**Transverse speed of sound and band gap calculated for crystals that contain oxygen**

The transverse speed of sound and band gap shown here were obtained from PBEsol calculations in VASP 6.6.1 for 6 crystals that contain oxygen.

```
crystal	transverse speed of sound (km/s)	band gap (eV)
SrTiO3 (P4/mbm)	4.77	1.812
AlGa2InO6 (R3)	3.88	2.623
Ba2SbPO6 (Fm-3m)	3.41	1.867
IrSnO4 (I4_1md)	3.06	0.000
NiO (rock salt)	2.72	0.000
PtGeO2 (R-3m)	2.10	0.000
```

I found that a higher transverse speed of sound usually went together with a larger band gap. The trend was broken by SrTiO3 and AlGa2InO6: although the transverse speed of sound of SrTiO3 (4.77 km/s) was higher than that of AlGa2InO6 (3.88 km/s), its band gap (1.812 eV) was smaller than that of AlGa2InO6 (2.623 eV).